Mean nearest-neighbour distance and band gap for a set of crystals that contain lead

The table below lists 15 crystals that contain lead with their mean nearest-neighbour distance and band gap, all calculated with r2SCAN in VASP.

```
crystal,structure,mean nearest-neighbour distance (Å),band gap (eV)
Si3Ge2Pb3C4,Cm,2.076,0.0
ScNbPb2O6,Amm2,2.033,3.2
SrNiWPbO6,F-43m,2.110,2.6
Sn3Pb,I-42d,3.050,0.0
Sn3PbS4,R-3m,2.909,0.0
TiNbPb2O6,Pmm2,2.098,0.0
Cs3RbPb4Br12,Im-3m,3.211,2.0
KPbP,Imma,3.190,0.0
SnPb4S5,Immm,2.955,0.4
Si3Ge3PbC,R3m,2.200,0.0
Hg3Pb5Se4S4,R3m,2.740,0.0
Th3FePt2Pb3,P-6,2.918,0.0
SrSn2PbO6,I-42m,2.170,2.2
Cs2SnPbBr6,I4/mmm,3.168,1.3
PtPbTeS,R3m,2.703,0.0
```

For the mean nearest-neighbour distance, the range runs from 2.033 Å for ScNbPb2O6 up to 3.211 Å for Cs3RbPb4Br12. The band gap does not follow the mean nearest-neighbour distance in any obvious way here. A good pair to compare is KPbP and Cs2SnPbBr6. Their mean nearest-neighbour distances are close, at 3.190 Å and 3.168 Å, while their band gaps are well apart, at 0.0 eV and 1.3 eV.